# Calculated degree of spin polarisation near the Fermi level, maximum atomic spin moment and density of states near the Fermi level of crystals that contain europium

For 9 crystals that contain europium, the degree of spin polarisation near the Fermi level, maximum atomic spin moment and density of states near the Fermi level were calculated with WC using FLEUR. The results are given below. Structural relaxation preceded these calculations and was carried out with PBEsol. The mean atomic mass in the table is taken from the chemical formula, not from the calculations.

```
crystal           degree of spin polarisation (%)  max. spin moment of an atom (μB)  mean atomic mass (u)  DOS within 0.2 eV of the Fermi level (states/eV per atom)
EuZn2AsP (P3m1)                             93.88                              6.72                 77.72                                                       0.60
EuB6 (Pm-3m)                                94.01                              6.58                 30.97                                                       0.79
EuZn2Sb2 (P-3m1)                            90.49                              6.75                105.25                                                       0.80
EuMn2P2 (P-3m1)                             37.84                              6.53                 64.76                                                       0.84
EuAl2Si2 (P-3m1)                            85.29                              6.66                 52.42                                                       1.09
EuO (rock salt)                             90.65                              6.68                 83.98                                                       1.40
Eu2AlPd2 (Fdd2)                             66.61                              6.69                108.75                                                       1.59
EuSe (rock salt)                            93.72                              6.72                115.47                                                       1.72
Eu2TeS (P4/mmm)                             94.43                              6.75                115.90                                                       1.79
```

The mean atomic mass is mostly higher where the maximum atomic spin moment is larger, though not in every case. EuZn2Sb2 and EuSe run against this tendency: EuZn2Sb2 has the larger maximum atomic spin moment (6.75 μB against 6.72 μB), yet its mean atomic mass is lower (105.25 u against 115.47 u).